Worked example: mean nearest-neighbour distance and band gap of crystals that contain yttrium

The mean nearest-neighbour distance and band gap of 13 crystals that contain yttrium were calculated with PBE. The program was Quantum ESPRESSO. The results are in the table.

```
crystal                  mean nearest-neighbour distance (Å)  band gap (eV)
YVO3 (cubic perovskite)                                2.070          0.000
YPb3 (Cu3Au type)                                      3.461          0.000
LuYGa2O6 (P4/mmm)                                      2.064          2.904
YScAlN3 (Imm2)                                         2.167          0.608
YGaInN3 (Cc)                                           2.059          1.643
Y3C2I (P-3m1)                                          2.613          0.342
LaY (R-3m)                                             3.633          0.000
YHfNi4 (F-43m)                                         2.630          0.000
YScSiGeO7 (P1)                                         1.781          4.542
YVSe2O2 (P-4m2)                                        2.240          0.000
Y2ZnCu (Heusler)                                       3.055          0.000
Y6MoO12 (R-3)                                          2.103          2.341
Y4GaN5 (R-3m)                                          2.383          0.576
```

As a rule, the band gap is smaller in the crystals whose mean nearest-neighbour distance is larger. The rule is not strict. Compare Y4GaN5 and YVO3. The mean nearest-neighbour distance is larger for Y4GaN5, 2.383 Å against 2.070 Å. Still, the band gap of Y4GaN5 is larger, 0.576 eV against 0.000 eV. Now group the crystals. Those that contain oxygen number 5. Their band gap averages 1.957 eV, against 0.396 eV for the others. A similar mean nearest-neighbour distance does not mean a similar band gap. YVO3 and LuYGa2O6 show this. Their mean nearest-neighbour distance values are 2.070 Å and 2.064 Å. Their band gap values are 0.000 eV and 2.904 eV.